Calculated mean nearest-neighbour distance and density of crystals that contain chlorine

For 17 crystals that contain chlorine, the mean nearest-neighbour distance and density were calculated with PET-OMat-S, using UPET 0.3.1, and are collected in the table. Unlike the other columns, the mean atomic mass follows from the formula alone.

```
crystal                     mean nearest-neighbour distance (Å)  density (g/cm³)  mean atomic mass (u)
Bi2AsSeCl (I-4m2)                                          3.02             7.09                   121
InTlBrCl (P4mm)                                            3.27             5.70                   109
Cd2AsCl (R-3m)                                             2.84             5.64                    84
Cu2AsCl (P3m1)                                             2.38             5.58                    59
Cu6HS2Cl (C2)                                              1.96             5.57                    48
Cu4AgCl5 (Immm)                                            2.49             4.97                    54
BaCl2 (P-62m)                                              3.18             3.79                    69
CaSnPbCl6 (P312)                                           2.82             3.45                    64
Rb2InAgCl6 (Fm-3m)                                         2.81             3.43                    61
CsSnCl3 (cubic perovskite)                                 3.05             3.32                    72
Cs2NaVCl6 (Fm-3m)                                          2.71             3.18                    55
Rb2TeCl6 (Fm-3m)                                           2.82             2.88                    57
Al2PCl (R-3m)                                              2.62             2.53                    30
Li2BrCl (Pmc2_1)                                           2.43             2.32                    32
YCl3 (ReO3 type)                                           2.64             2.20                    49
Na4Cl3F (Pm-3m)                                            2.76             2.14                    27
K3NaFeCl6 (R-3m)                                           2.71             2.06                    37
```

- In general, the mean atomic mass is higher where the mean nearest-neighbour distance is larger.
- Not all crystals follow this pattern. For Na4Cl3F, the mean nearest-neighbour distance is 2.76 Å and thus larger than the 2.38 Å of Cu2AsCl, while the mean atomic mass of Na4Cl3F (27 u) is lower than that of Cu2AsCl (59 u).
- The mean nearest-neighbour distance ranges from 1.96 Å for Cu6HS2Cl to 3.27 Å for InTlBrCl.